I calculated the formation energy and Poisson's ratio for 11 crystals that contain sulfur with rVV10, using the unnamed plane-wave code, and list the results below.

| crystal | structure | formation energy (eV/atom) | Poisson's ratio |
|---|---|---|---|
| AgBP2S6 | C2 | -0.202 | 0.32 |
| TeH2C6S2I2 | P-1 | 0.189 | 0.32 |
| Pd2SiGeS6 | Cm | -0.536 | 0.31 |
| Zn5HgS6 | P1 | -0.636 | 0.30 |
| Ga2CoS4 | P-3m1 | -0.667 | 0.30 |
| Nb2S3O | Pm | -1.463 | 0.28 |
| ScSiS3 | P-31m | -1.346 | 0.27 |
| Ga2SeS | Cm | -0.649 | 0.26 |
| BiSbSe2S | P2/m | -0.369 | 0.26 |
| Si2SeS3 | P-3m1 | -0.507 | 0.24 |
| W2Te3S | Cm | -0.173 | 0.22 |

Mean Poisson's ratio: 0.25 for the 3 crystals that contain selenium, 0.29 for the rest. The formation energy and the Poisson's ratio do not follow each other in any clear way here.